Results for crystals that contain cobalt: densities of states near the Fermi level

The table below lists the densities of states near the Fermi level of 9 crystals that contain cobalt, calculated with PBE in SIESTA 5.4.2. The geometries used here come from an earlier relaxation with PBEsol. The mean atomic mass is not a result of the calculations. It follows directly from the formula.

| crystal | structure | DOS within 0.2 eV of the Fermi level (states/eV per atom) | mean atomic mass (u) |
|---|---|---|---|
| V2CoAu | P4/mmm | 1.40 | 89.4 |
| CoPdSiGe | P2_1 | 0.50 | 66.5 |
| Co2NiCu3 | P-3m1 | 1.00 | 61.2 |
| ZrCoSi2Ge2 | C2 | 0.59 | 58.6 |
| MnCoNi6 | R-3m | 1.29 | 58.3 |
| Fe2CoNi2 | I4/mmm | 0.98 | 57.6 |
| CoNi3Si3Ge | Pm | 0.28 | 49.0 |
| Co2NiSi6 | P-3m1 | 0.23 | 38.3 |
| CoNi2Si6 | P-3m1 | 0.17 | 38.3 |

CoNi2Si6 shows the lowest density of states near the Fermi level (0.17 states/eV per atom), and V2CoAu the highest (1.40 states/eV per atom). The mean atomic mass and the density of states near the Fermi level broadly rise together. Crystals with a higher mean atomic mass mostly also have a higher density of states near the Fermi level. One departure from the trend: CoPdSiGe has a higher mean atomic mass than MnCoNi6 (66.5 u versus 58.3 u), while its density of states near the Fermi level is lower (0.50 states/eV per atom versus 1.29 states/eV per atom). Of the crystals listed, 5 contain silicon. Their mean density of states near the Fermi level is 0.35 states/eV per atom, while the others have a mean of 1.17 states/eV per atom.